Below are calculated values of the minimum direct gap and volume per atom for 9 crystals that contain titanium. The method is RPBE, and the program is GPAW. Unlike the other columns, the mean atomic mass comes from the formula alone.

```
crystal	structure	minimum direct gap (eV)	mean atomic mass (u)	volume per atom (Å³)
TiSiO4	Cmmm	1.154	23.32	9.633
TiSiC2	P3m1	1.118	24.99	12.048
PbTiO3	cubic perovskite	1.706	60.61	12.830
TiC	zinc blende	0.515	29.94	13.499
TiSnPb2O6	I4/m	2.214	67.70	13.504
ZrTiPb2O6	I4/m	2.313	64.95	13.726
TiO2	P3_221	3.372	26.62	20.582
TiO2	P3_121	3.364	26.62	20.609
TiSiO4	F-43m	4.147	23.32	21.486
```

Of all crystals in the table, TiSiO4 (F-43m) has the largest volume per atom, at 21.486 Å³. The smallest volume per atom belongs to TiSiO4 (Cmmm), at 9.633 Å³. Crystals with a larger minimum direct gap mostly have a larger volume per atom as well. There are exceptions. Compare TiSiO4 (Cmmm) with TiC. The minimum direct gap is larger for TiSiO4 (Cmmm) (1.154 eV) than for TiC (0.515 eV). Still, the volume per atom of TiSiO4 (Cmmm) is smaller, at 9.633 Å³ against 13.499 Å³.